### Comparison of crystals of two elements by density and volume per atom

For 12 crystals of two elements, the table gives the density and volume per atom. These are calculated values, obtained with PBE in VASP. The mean atomic mass in the table is taken from the formula, not from the calculations.

| crystal | density (g/cm³) | volume per atom (Å³) | mean atomic mass (u) |
|---|---|---|---|
| TiTe2 (P6/mmm) | 6.641 | 25.3 | 101.02 |
| In2C (antifluorite) | 6.742 | 19.8 | 80.55 |
| Si2P3 (I4/mmm) | 2.160 | 22.9 | 29.82 |
| Si2I (P4/mmm) | 4.261 | 23.8 | 61.02 |
| BeTe2 (I4_1/amd) | 6.372 | 22.9 | 88.07 |
| Sr3Ru (Cu3Au type) | 4.624 | 32.7 | 90.98 |
| As2O (rutile) | 5.137 | 17.9 | 55.28 |
| Si2Ge3 (P-6m2) | 5.113 | 17.8 | 54.81 |
| Si7N (R-3m) | 2.407 | 18.2 | 26.33 |
| WCl (P4/mmm) | 9.892 | 18.4 | 109.65 |
| BBi2 (cubic Laves) | 7.653 | 31.0 | 142.92 |
| SiB5 (P-6m2) | 2.915 | 7.8 | 13.69 |

The largest volume per atom in the table belongs to Sr3Ru, at 32.7 Å³. At the other end, SiB5 has the smallest volume per atom, at 7.8 Å³. Crystals with a higher mean atomic mass tend to have a larger volume per atom as well, though the trend has exceptions. Compare WCl with Si2I. The mean atomic mass is 109.65 u for WCl and 61.02 u for Si2I, so WCl has the higher mean atomic mass. Even so, its volume per atom is smaller: 18.4 Å³ against 23.8 Å³. The same kind of exception appears for As2O and Si2P3. The mean atomic mass of As2O is higher (55.28 u against 29.82 u for Si2P3), and still its volume per atom is smaller, with 17.9 Å³ compared with 22.9 Å³. Among these crystals, 5 contain silicon. Their mean volume per atom is 18.1 Å³, while the rest have a mean volume per atom of 24.0 Å³.